**Calculated maximum atomic spin moment and change in volume per atom of point defects in crystals that contain strontium**

Listed: maximum atomic spin moment and change in volume per atom of 15 point defects in crystals that contain strontium, computed with r2SCAN in VASP.

```
crystal,crystal structure,defect,max. spin moment of an atom (μB),change in volume (%)
SrTiO3,cubic perovskite,"Ca-doped, cell of 40 atoms",0.123,-0.5
Sr2ZnN2,I4/mmm,"Bi-doped, cell of 25 atoms",0.256,-0.8
SrMg2N2,P4mm,8.33% Cu,0.269,-0.7
Sr2SeS,P4/mmm,"Sb-doped, cell of 32 atoms",0.286,1.8
BaSrO2,P-6m2,"P-doped, cell of 36 atoms",0.304,4.2
SrCl2,fluorite,12.5% Se,0.467,2.3
SrF2,fluorite,"Se-doped, cell of 24 atoms",0.496,8.1
SrClF,P4/nmm,"Se-doped, cell of 24 atoms",0.505,1.8
BaSrTi2O6,P4mm,8.33% N,0.510,0.6
SrHfO3,Cmcm,4.17% N,0.530,0.5
SrWO4,I4_1/a,6.25% N,0.532,0.8
Sr2ZrSnO6,I4/m,8.33% N,0.553,1.1
Sr2ZrTiO6,I4/m,16.7% N,0.554,2.1
Sr2HfRuO6,I4/m,16.7% F,0.785,2.9
Sr2NiWO6,I4/m,8.33% N,1.507,-1.5
```

The change in volume per atom and the maximum atomic spin moment vary independently of each other in this set, as far as can be seen.